### Crystals of space group Pm and their calculated mean nearest-neighbour distance and maximum zone-centre phonon frequency without LO shift

Calculated values of the mean nearest-neighbour distance and maximum zone-centre phonon frequency without LO shift for 15 crystals of space group Pm are summarized below. The calculations used PET-OMat-S as implemented in UPET.

```json
[
  {"crystal": "In2CuAg3Sn2", "mean nearest-neighbour distance (Å)": 2.8164, "max. phonon at Γ, no LO shift (cm⁻¹)": 150.0},
  {"crystal": "Cd3Pt3SnSb", "mean nearest-neighbour distance (Å)": 2.7315, "max. phonon at Γ, no LO shift (cm⁻¹)": 183.0},
  {"crystal": "AlIn3Sb3As", "mean nearest-neighbour distance (Å)": 2.7218, "max. phonon at Γ, no LO shift (cm⁻¹)": 274.6},
  {"crystal": "AlGa2InSb4", "mean nearest-neighbour distance (Å)": 2.7138, "max. phonon at Γ, no LO shift (cm⁻¹)": 297.7},
  {"crystal": "Al8SbAs7", "mean nearest-neighbour distance (Å)": 2.4923, "max. phonon at Γ, no LO shift (cm⁻¹)": 367.0},
  {"crystal": "Co4SiGe3", "mean nearest-neighbour distance (Å)": 2.3274, "max. phonon at Γ, no LO shift (cm⁻¹)": 372.1},
  {"crystal": "Pd2PtWSi4", "mean nearest-neighbour distance (Å)": 2.4930, "max. phonon at Γ, no LO shift (cm⁻¹)": 385.0},
  {"crystal": "Pd2Pt6Si7Ge", "mean nearest-neighbour distance (Å)": 2.4426, "max. phonon at Γ, no LO shift (cm⁻¹)": 401.4},
  {"crystal": "Pt8Si7Ge", "mean nearest-neighbour distance (Å)": 2.4358, "max. phonon at Γ, no LO shift (cm⁻¹)": 402.9},
  {"crystal": "GePb3C2", "mean nearest-neighbour distance (Å)": 2.3979, "max. phonon at Γ, no LO shift (cm⁻¹)": 465.5},
  {"crystal": "TaNb3N4", "mean nearest-neighbour distance (Å)": 2.0702, "max. phonon at Γ, no LO shift (cm⁻¹)": 585.8},
  {"crystal": "ZrSi5Ge3C3", "mean nearest-neighbour distance (Å)": 2.0697, "max. phonon at Γ, no LO shift (cm⁻¹)": 811.6},
  {"crystal": "Al3In2As3N8", "mean nearest-neighbour distance (Å)": 1.9460, "max. phonon at Γ, no LO shift (cm⁻¹)": 833.6},
  {"crystal": "Al4Ga3BN8", "mean nearest-neighbour distance (Å)": 1.8259, "max. phonon at Γ, no LO shift (cm⁻¹)": 931.8},
  {"crystal": "ZrSi4GeN8", "mean nearest-neighbour distance (Å)": 1.7718, "max. phonon at Γ, no LO shift (cm⁻¹)": 1036.6}
]
```

The mean nearest-neighbour distance and the maximum zone-centre phonon frequency without LO shift broadly move in opposite directions: a larger mean nearest-neighbour distance usually goes with a lower maximum zone-centre phonon frequency without LO shift. Compared with Co4SiGe3, Pd2Pt6Si7Ge has a larger mean nearest-neighbour distance (2.4426 Å versus 2.3274 Å) but a maximum zone-centre phonon frequency without LO shift that is higher (401.4 cm⁻¹ versus 372.1 cm⁻¹), contrary to the general tendency.